## Formation energy, mean nearest-neighbour distance and density for a set of crystals that contain nickel

The formation energy, mean nearest-neighbour distance and density listed here for 7 crystals that contain nickel are calculated values. We obtained them with SevenNet-l3i5 in SevenNet. The column with the mean atomic mass was not calculated. It is simply worked out from the chemical formula.

| crystal | structure | mean atomic mass (u) | formation energy (eV/atom) | mean nearest-neighbour distance (Å) | density (g/cm³) |
|---|---|---|---|---|---|
| Fe2Ni2Pd3Pt | Pmm2 | 93 | -0.100 | 2.621 | 11.309 |
| Al7Ni5Pt2 | P2/m | 62 | -0.747 | 2.504 | 8.048 |
| Fe3Co4Ni | P-6m2 | 58 | -0.069 | 2.491 | 8.512 |
| Co3Ni4Cu | P2/m | 59 | 0.006 | 2.462 | 9.034 |
| Al2Co3Ni | Amm2 | 48 | -0.367 | 2.461 | 6.906 |
| NiCu | Cmmm | 61 | 0.054 | 2.451 | 9.010 |
| MnNi3N | P4/mmm | 49 | -0.053 | 2.023 | 7.666 |

Across the table, a higher density tends to go with a higher mean atomic mass. Co3Ni4Cu and Al7Ni5Pt2 go against this tendency. Co3Ni4Cu has the higher density of the two (9.034 g/cm³ against 8.048 g/cm³), yet its mean atomic mass (59 u) is lower than that of Al7Ni5Pt2 (62 u). The atoms of Al7Ni5Pt2 are heavier than those of Co3Ni4Cu, but each takes up 12.9 Å³, against 10.9 Å³ in Co3Ni4Cu. That is why Al7Ni5Pt2 has the lower density. The highest density here is that of Fe2Ni2Pd3Pt, 11.309 g/cm³, and the lowest is that of Al2Co3Ni, 6.906 g/cm³.